## Films that contain aluminium: mean nearest-neighbour distance and surface energy

Here are the calculated mean nearest-neighbour distance and surface energy of 19 films that contain aluminium. Method: EAM, run in LAMMPS.

```
crystal       crystal structure    film  mean nearest-neighbour distance (Å)  surface energy (J/m²)
Al3Cu(10-10)              P-3m1   9.7 Å                                 2.56                   0.93
AlCu5(100)                 C2/m   6.3 Å                                 2.55                   1.30
AlFe3(110)                Fm-3m   8.1 Å                                 2.51                   1.47
Al3Ni(010)                 Pnma   7.3 Å                                 2.42                   1.44
Al6Ag(11-20)                R-3  11.3 Å                                 2.78                   1.11
Ti2AlCu(110)               Pmmm   7.0 Å                                 2.76                   1.27
Al2CoNi(110)             P4/mmm   4.0 Å                                 2.45                   2.57
AlAg8(100)               I4/mmm  12.8 Å                                 2.84                   1.09
Al2Cu(101)               I4/mcm   5.6 Å                                 2.51                   1.22
Al2CuAg(110)               P4mm   5.9 Å                                 2.69                   1.13
Al4Cu(110)                 Immm   9.0 Å                                 2.65                   0.98
Al7Ni(11-20)              P-6m2   7.1 Å                                 2.66                   1.13
TiAl2Cu(100)               Imm2   4.1 Å                                 2.69                   1.42
AlCu(11-20)             WC type   9.7 Å                                 2.55                   1.43
Al4Ag3(100)                C2/m  11.4 Å                                 2.82                   1.06
Al7Co(010)                 C2/m   4.3 Å                                 2.61                   1.48
TiTaAl8(110)               P2/m   5.1 Å                                 2.70                   1.09
AlNi(110)             CsCl type   6.0 Å                                 2.43                   1.91
Al5Ni(100)                 Cmmm   5.9 Å                                 2.62                   1.14
```

- AlAg8(100) has the largest mean nearest-neighbour distance, at 2.84 Å. Al3Ni(010) has the smallest mean nearest-neighbour distance, at 2.42 Å.
- A higher surface energy tends to go with a smaller mean nearest-neighbour distance.
- Ti2AlCu(110) and Al3Cu(10-10) break the trend. With 1.27 J/m², the surface energy of Ti2AlCu(110) is higher than the 0.93 J/m² of Al3Cu(10-10). The mean nearest-neighbour distance of Ti2AlCu(110) is larger, though: 2.76 Å against 2.56 Å.